Mean nearest-neighbour distance and formation energy across a set of crystals of space group C2/m

For 10 crystals of space group C2/m, we calculated the mean nearest-neighbour distance and formation energy with PBE in SIESTA 5.4.2, and the results are listed in the table.

```
crystal	mean nearest-neighbour distance (Å)	formation energy (eV/atom)
Ta3Nb4C7	2.2345	-0.67
TiNbVN3	2.0860	-1.45
Cu6Pt	2.5453	-0.05
Na6ZnSb2	3.0533	-0.26
Hf4TiN5	2.2212	-1.93
CdPbTe2	3.1341	-0.35
Ni5Se8	2.4347	-0.22
TaNbRe2	2.7551	-0.18
Hf3NbO8	2.0754	-3.24
MgHfO3	1.9903	-3.14
```

You will see that formation energy and mean nearest-neighbour distance tend to rise together: where the formation energy is higher, the mean nearest-neighbour distance is mostly larger as well. Cu6Pt and CdPbTe2 run against this: Cu6Pt has the higher formation energy (−0.05 eV/atom against −0.35 eV/atom), yet its mean nearest-neighbour distance is smaller (2.5453 Å against 3.1341 Å). The largest mean nearest-neighbour distance in the table belongs to CdPbTe2, at 3.1341 Å, and the smallest to MgHfO3, at 1.9903 Å.